This table brings together the electron affinity, minimum direct gap and ionisation energy of 8 films with (11-20) faces that contain phosphorus. The numbers come from calculations with LDA in CP2K. Before these calculations, all structures had been relaxed with r2SCAN.

```
crystal            crystal structure   film  electron affinity (eV)  minimum direct gap (eV)  ionisation energy (eV)
Mg2PCl(11-20)                  P-6m2  6.7 Å                    3.88                    1.449                     5.1
AlGa2In2P5(11-20)                R3m  4.0 Å                    3.93                    2.034                     5.8
GaAlP2(11-20)                   P3m1  3.8 Å                    4.02                    2.156                     6.0
AlGaAsP(11-20)                  P3m1  9.8 Å                    4.04                    1.446                     5.4
Al2InBP4(11-20)                 P3m1  3.8 Å                    4.08                    1.242                     5.3
InBP2(11-20)                    P3m1  3.6 Å                    4.61                    0.836                     5.4
In3P2N(11-20)                   P3m1  7.9 Å                    4.72                    0.778                     5.4
Ga5Sb2As2P(11-20)                R3m  6.2 Å                    4.84                    0.341                     5.1
```

The electron affinity and the minimum direct gap pull in opposite directions. A larger electron affinity usually means a smaller minimum direct gap. Compare GaAlP2(11-20) with Mg2PCl(11-20): the electron affinity is larger for GaAlP2(11-20) (4.02 eV against 3.88 eV), while the minimum direct gap is larger (2.156 eV against 1.449 eV). Among these crystals, GaAlP2(11-20) has the largest minimum direct gap, at 2.156 eV, while Ga5Sb2As2P(11-20) has the smallest minimum direct gap, at 0.341 eV.